Here we compare 12 films with (001) faces in terms of their work function and density of states near the Fermi level. The values were computed with r2SCAN+SOC, using the unnamed plane-wave code. Before these calculations, all structures were relaxed with r2SCAN.

| crystal | crystal structure | film | work function (eV) | DOS within 0.2 eV of the Fermi level (states/eV per atom) |
|---|---|---|---|---|
| AuSnSb(001) | P2_13 | 10.0 Å | 4.45 | 0.31 |
| Hf3CN2(001) | Immm | 19.3 Å | 2.75 | 0.31 |
| BaPt4Si4(001) | I4/m | 9.2 Å | 4.07 | 0.33 |
| ThRu2B2(001) | Fddd | 10.0 Å | 3.19 | 0.34 |
| Nb4O5(001) | P4_2/nmc | 4.8 Å | 4.20 | 0.52 |
| CuPSe(001) | Pnma | 8.0 Å | 5.18 | 0.55 |
| Y5AuTe4(001) | I4/m | 9.1 Å | 3.14 | 0.60 |
| PaC2(001) | I4/mmm | 9.1 Å | 4.34 | 0.74 |
| NbPt8(001) | I4/mmm | 7.8 Å | 5.25 | 0.98 |
| ThPd(001) | Pnma | 11.6 Å | 3.02 | 1.01 |
| V4W3(001) | I4/mmm | 10.6 Å | 4.20 | 1.09 |
| V4Pd5(001) | I4/mmm | 3.7 Å | 4.43 | 1.11 |

In this table, the work function and the density of states near the Fermi level show no clear relation to each other. It is instructive to look at AuSnSb(001) and V4Pd5(001). Their work function hardly differs (4.45 eV, 4.43 eV), but the density of states near the Fermi level of AuSnSb(001) is 0.31 states/eV per atom and that of V4Pd5(001) is 1.11 states/eV per atom.